We calculated the median optical transition energy and reflectance at 589 nm of 6 crystals that contain aluminium with r2SCAN (shifted to the DSH gap), using VASP 6.6.1, and list them in the table. The mean atomic mass in the table is not a result of the calculations but follows directly from the formula.

| crystal | mean atomic mass (u) | median optical transition energy (eV) | reflectance at 589 nm (%) |
|---|---|---|---|
| AlGaTeS2 (Imm2) | 57.69 | 7.1 | 17 |
| AlGaTeS2 (Pmm2) | 57.69 | 7.1 | 17 |
| Al2TeS2 (I4_1md) | 49.14 | 7.3 | 16 |
| LaAlO3 (cubic perovskite) | 42.78 | 11.6 | 11 |
| LaYAl2O6 (P4/mmm) | 37.78 | 11.6 | 10 |
| YAlO3 (cubic perovskite) | 32.78 | 11.8 | 10 |

Among the crystals, 3 contain sulfur. Their reflectance at 589 nm averages 17 %, while that of the others averages 10 %. The reflectance at 589 nm and the mean atomic mass largely go together: a higher reflectance at 589 nm usually comes with a higher mean atomic mass.